# Computed values for crystals that contain gallium: band gaps

Calculated with vdW-DF-cx in VASP, the band gaps of 9 crystals that contain gallium are set out below. Before these calculations, the crystal structures were relaxed with PBEsol. The mean atomic mass is not a calculated result but follows from the formula.

| crystal | mean atomic mass (u) | band gap (eV) |
|---|---|---|
| ZrGa3 (I4/mmm) | 75.1 | 0.000 |
| GaIn3AsN3 (Amm2) | 66.4 | 0.000 |
| GaAuTeSe (R3m) | 118.3 | 0.000 |
| Ga3Fe (P4_2/mnm) | 66.3 | 0.389 |
| Al3GaSbAs3 (R3m) | 62.1 | 0.605 |
| Sc2GaN3 (Immm) | 33.6 | 0.818 |
| GaAlAs2 (R3m) | 61.6 | 0.842 |
| GaBiO3 (C2/m) | 65.3 | 1.979 |
| Al2GaN3 (Immm) | 27.6 | 2.722 |

The mean atomic masses and band gaps broadly run in opposite directions: crystals with a higher mean atomic mass mostly show a smaller band gap. One departure from the tendency involves GaBiO3 and Sc2GaN3. Although GaBiO3 has the higher mean atomic mass of the two, at 65.3 u against 33.6 u, its band gap of 1.979 eV is larger than the 0.818 eV of Sc2GaN3. Averaged over the 3 crystals that contain aluminium, the band gap is 1.390 eV. For the others the mean is 0.531 eV. With mean atomic masses of 66.3 u and 65.3 u, Ga3Fe and GaBiO3 are hardly distinguishable by mean atomic mass, yet the band gap is 0.389 eV for the one and 1.979 eV for the other.